**Maximum zone-centre phonon frequency without LO shift, elastic constant C11 and volume per atom of crystals that contain niobium**

The table lists the maximum zone-centre phonon frequency without LO shift, elastic constant C11 and volume per atom of 19 crystals that contain niobium, calculated with PBEsol in VASP.

```
crystal,"max. phonon at Γ, no LO shift (cm⁻¹)",C11 (GPa),volume per atom (Å³)
Nb2Ge (CdI2 type),279.77,206.47,17.781
Nb2AsP (P-6m2),369.52,264.14,16.324
NbAl2Ru (I-4m2),361.73,235.09,14.952
NbAl2 (P6/mmm),389.51,196.94,16.015
Nb2PbO6 (P-31m),725.37,232.10,14.258
TaNbB2 (P4/mmm),605.51,472.09,11.920
Nb2Co2SiGe (P-4m2),358.22,350.99,14.680
TaNb2N3 (R32),574.99,625.75,10.649
TaNbVC3 (I4mm),748.36,619.74,10.380
TiNbMo2 (Heusler),275.44,317.80,15.780
NbPbO3 (cubic perovskite),551.61,348.11,13.160
NbC (zinc blende),598.53,297.60,13.809
NbSiBi (P4/nmm),364.38,225.61,19.102
NbSi2C3 (P3m1),778.62,394.21,11.561
Nb4Ru2CN (P-3m1),650.27,399.64,13.446
NbCu3Te4 (P-43m),261.46,70.34,25.171
NbTeF2 (P4/mmm),536.15,227.85,21.978
LaNbO3 (cubic perovskite),656.35,375.25,12.993
NbAu3Te3Se (R3m),269.18,56.61,28.870
```

TaNb2N3 has the highest elastic constant C11 in the table, 625.75 GPa, and NbAu3Te3Se the lowest, 56.61 GPa. A higher elastic constant C11 mostly goes with a smaller volume per atom in this table.

The tendency does not hold for TiNbMo2 and Nb2PbO6: TiNbMo2 has the higher elastic constant C11, 317.80 GPa against 232.10 GPa, but a larger volume per atom, 15.780 Å³ against 14.258 Å³. Likewise, NbTeF2 does not fit the pattern when set beside NbAl2. Its elastic constant C11 is higher (227.85 GPa against 196.94 GPa), yet the volume per atom of NbTeF2 is larger than that of NbAl2, 21.978 Å³ against 16.015 Å³. Although Nb2PbO6 and NbTeF2 match closely in elastic constant C11, at 232.10 GPa and 227.85 GPa, their volume per atom is clearly different, 14.258 Å³ against 21.978 Å³. Averaged over the 3 crystals that contain tantalum, the elastic constant C11 is 572.53 GPa, compared with 262.42 GPa for the rest.